Computed net spin moment per atom and density of states near the Fermi level across crystals that contain cobalt

What follows is a table of net spin moment per atom and density of states near the Fermi level for 14 crystals that contain cobalt, computed with PBE in SIESTA 5.4.2. Before these runs, all structures were relaxed with PBEsol. Unlike the other columns, the mean atomic mass follows from the formula alone.

```
crystal      structure  net moment per atom (μB)  mean atomic mass (u)  DOS within 0.2 eV of the Fermi level (states/eV per atom)
La2AlCoO6       P4/mmm                      0.12                 45.97                                                        0.3
Y2MnCoO6         P-6m2                      0.57                 38.77                                                        0.4
Fe2CoAg           Cmmm                      1.77                 69.62                                                        0.5
Co2Ru2Si3Ge         Pm                      0.12                 59.61                                                        0.6
Fe2Co3Ni3         P4mm                      1.50                 58.07                                                        0.8
Fe2Co3Ni3         Fmmm                      1.49                 58.07                                                        0.8
CoAgIr            Imm2                      0.71                119.67                                                        0.9
FeCo3Ni3Ge        P4mm                      0.97                 60.17                                                        0.9
FeCo4             C2/m                      1.81                 58.32                                                        0.9
Mn3Co3Sn2        P-4m2                      1.54                 72.38                                                        1.0
Fe2CoNi2        I4/mmm                      1.57                 57.60                                                        1.0
FeCo3             Cmmm                      1.83                 58.16                                                        1.0
Co4N             Pm-3m                      1.25                 49.95                                                        1.3
TiCo4W           F-43m                      0.09                 77.91                                                        1.7
```

There's no obvious connection between density of states near the Fermi level and net spin moment per atom in these numbers. FeCo3 has the largest net spin moment per atom here (1.83 μB), and TiCo4W the smallest (0.09 μB).